Films with (110) faces and their calculated ionisation energy, electron affinity and minimum direct gap

Using LDA in GPAW, we obtain the ionisation energy, electron affinity and minimum direct gap of 17 films with (110) faces. The table below lists the results. Before these calculations, the crystal structures are relaxed with r2SCAN.

| crystal | crystal structure | film | ionisation energy (eV) | electron affinity (eV) | minimum direct gap (eV) |
|---|---|---|---|---|---|
| ZnS(110) | zinc blende | 11.4 Å | 6.249 | 4.052 | 2.197 |
| InCuSe2(110) | I-42d | 8.1 Å | 5.278 | 4.666 | 0.612 |
| NaHS(110) | P2_1/m | 8.7 Å | 5.213 | 2.247 | 3.053 |
| SiO2(110) | I-42d | 10.6 Å | 8.369 | 4.660 | 3.747 |
| PbS(110) | rock salt | 12.5 Å | 4.811 | 3.788 | 1.026 |
| NbBiO4(110) | Cmc2_1 | 3.8 Å | 7.080 | 4.391 | 2.844 |
| InAs(110) | zinc blende | 12.9 Å | 4.955 | 4.456 | 0.499 |
| SnPbTe2(110) | P4/mmm | 6.4 Å | 4.513 | 3.715 | 0.798 |
| GaSb(110) | zinc blende | 13.0 Å | 4.698 | 4.343 | 0.563 |
| RbBr(110) | rock salt | 9.9 Å | 5.661 | 2.105 | 3.556 |
| SnC(110) | zinc blende | 9.0 Å, H-capped | 4.654 | 2.906 | 1.794 |
| ZnSe(110) | zinc blende | 6.0 Å | 5.899 | 4.082 | 1.817 |
| PbTe(110) | rock salt | 13.7 Å | 4.998 | 4.252 | 0.811 |
| HfSnS4(110) | Imma | 5.2 Å | 6.051 | 5.066 | 1.087 |
| HgSe(110) | zinc blende | 8.7 Å | 5.547 | 5.005 | 0.541 |
| AlPO4(110) | C222_1 | 5.1 Å | 8.685 | 2.924 | 5.784 |
| TiCoBi(110) | half-Heusler | 10.5 Å | 4.455 | 4.248 | 0.207 |

The table shows a general tendency for the ionisation energy to increase along with the minimum direct gap, although not in every case. SnC(110) and HgSe(110) go against this tendency: SnC(110) has the larger minimum direct gap (1.794 eV against 0.541 eV), yet its ionisation energy is lower (4.654 eV against 5.547 eV). Likewise, NaHS(110) has a larger minimum direct gap than HfSnS4(110) (3.053 eV versus 1.087 eV) and still has an ionisation energy that is lower, with 5.213 eV against 6.051 eV.